### Calculated bulk modulus, band gap and volume per atom of crystals that contain indium

Calculations with PBEsol+D3 in SIESTA provided the bulk modulus, band gap and volume per atom of 10 crystals that contain indium, which are presented in the following table.

| crystal | structure | bulk modulus (GPa) | band gap (eV) | volume per atom (Å³) |
|---|---|---|---|---|
| ZnIn2SnO6 | R3 | 161.2 | 1.02 | 12.107 |
| InAlN2 | P-4m2 | 160.7 | 1.28 | 12.769 |
| InN | zinc blende | 128.5 | 0.00 | 15.707 |
| AlGaIn2Se6 | P-6m2 | 67.4 | 0.00 | 24.408 |
| GaInAs2 | P-4m2 | 57.9 | 0.00 | 25.288 |
| In3AsP2 | C222_1 | 64.0 | 0.39 | 26.290 |
| AlInBiP | P3m1 | 54.2 | 0.00 | 28.361 |
| GaInSb2 | P3m1 | 49.4 | 0.00 | 31.473 |
| InSb | zinc blende | 45.4 | 0.00 | 34.492 |
| InTe | P6_3/mmc | 30.2 | 0.23 | 34.849 |

- Among the crystals in the table, ZnIn2SnO6 has the highest bulk modulus, at 161.2 GPa, and InTe has the lowest bulk modulus, at 30.2 GPa.
- The data suggest an inverse tendency: where the volume per atom is larger, the bulk modulus is usually lower.
- An exception is In3AsP2. Its volume per atom (26.290 Å³) is larger than that of GaInAs2 (25.288 Å³), yet its bulk modulus, 64.0 GPa, is higher than the 57.9 GPa of GaInAs2.

Whether all of these crystals can actually be made is not shown by calculations of this kind, and some of them exist only on paper.